The formation energy and mean nearest-neighbour distance given below were computed for 10 crystals of four elements at the PBE level, with CP2K 2026.2 used for all runs.

| crystal | formation energy (eV/atom) | mean nearest-neighbour distance (Å) |
|---|---|---|
| TaNb2VO10 (Pm) | -2.56 | 1.83 |
| CaHf2ZnO6 (P4/mmm) | -2.71 | 2.20 |
| BaHf2PbO6 (I4mm) | -3.03 | 2.21 |
| Y2ScGaN4 (R-3m) | -1.32 | 2.31 |
| AlIn2As2P (Cm) | -0.34 | 2.49 |
| TiTaNbCo9 (P4mm) | -0.18 | 2.54 |
| LiY3Te2S3 (P-62m) | -1.40 | 2.57 |
| Al4GaHgSe8 (F-43m) | -0.68 | 2.61 |
| CaZrPd2Sn2 (R3m) | -0.62 | 2.78 |
| GeBi2Te3Se (Imm2) | -0.12 | 2.86 |

The largest mean nearest-neighbour distance in the table is found for GeBi2Te3Se (2.86 Å), and the smallest mean nearest-neighbour distance for TaNb2VO10 (1.83 Å). A higher formation energy mostly goes together with a larger mean nearest-neighbour distance in this table. An exception is found for TaNb2VO10 and BaHf2PbO6: TaNb2VO10 has the higher formation energy of the two (-2.56 eV/atom against -3.03 eV/atom), yet its mean nearest-neighbour distance is smaller (1.83 Å against 2.21 Å).